The following table gives calculated values of shear modulus, formation energy and band gap for 12 crystals of three elements. All values were obtained with PBEsol in VASP.

```
crystal,structure,shear modulus (GPa),formation energy (eV/atom),band gap (eV)
Cr2AsP,Pmn2_1,121,-0.41,0.00
Hf2SN2,P6_3/mmc,80,-1.92,0.80
Ta2MoSi6,C222,154,-0.56,0.00
TlAgS2,I-42d,14,-0.15,0.00
Sc3AlPb,Pm-3m,31,0.07,0.00
In3Ni2Au,Cmmm,45,-0.21,0.00
Hg2SeS,P6_3mc,15,-0.18,0.00
TiGeO4,Pmmm,118,-2.46,1.37
CuAuO,Cmme,4,-0.16,0.18
Ag5I2Cl3,Immm,10,-0.36,0.61
Ti3AlN2,P6_3/mmc,134,-1.52,0.00
CuPbO2,P4/mmm,49,-0.79,0.00
```

The shear modulus is highest for Ta2MoSi6, at 154 GPa, and lowest for CuAuO, at 4 GPa. The table shows a broad inverse tendency: where the shear modulus is higher, the formation energy is usually lower. One departure concerns Ta2MoSi6 and Hf2SN2. With a shear modulus of 154 GPa, Ta2MoSi6 exceeds Hf2SN2 (80 GPa), while its formation energy, at -0.56 eV/atom, is higher than that of Hf2SN2, at -1.92 eV/atom.